Below are 10 point defects in crystals that contain scandium with their density of states near the Fermi level, change in volume per atom and distance to the site's neighbours. All values were calculated with PBE using Quantum ESPRESSO.

```
crystal,crystal structure,defect,DOS within 0.4 eV of the Fermi level (states/eV per atom),change in volume (%),mean distance to neighbours (Å)
Sc3P2,P4/m,12.5% As,0.8,0.933,2.87
ScRu3C,Pm-3m,25% Hf,0.6,0.039,2.86
ScS,R-3m,"25% Ti, +3% biaxial strain in the (111) plane",0.7,-1.731,2.64
ScIr2,cubic Laves,25% Pt,0.8,0.979,2.62
ScAlInAs3,P3m1,16.7% C,0.4,-8.383,2.43
ScHfCN,R3m,25% O,0.1,-0.105,2.33
Sc2Nb2BC,Cm,25% Hf,0.5,-0.667,2.32
ScVC2,R-3m,25% Ti,0.3,-2.465,2.21
ScN,rock salt,"W-doped, cell of 32 atoms",0.2,-1.625,2.15
ScRh3B,Pm-3m,25% C,0.5,-0.469,2.03
```

Density of states near the Fermi level and distance to the site's neighbours tend to rise together in this table. Compare ScRh3B with 25% C with ScHfCN with 25% O: density of states near the Fermi level 0.5 states/eV per atom against 0.1 states/eV per atom, distance to the site's neighbours 2.03 Å against 2.33 Å. The density of states near the Fermi level of ScRh3B with 25% C is higher, yet its distance to the site's neighbours is smaller. Distance to the site's neighbours ranges from 2.03 Å for ScRh3B with 25% C to 2.87 Å for Sc3P2 with 12.5% As.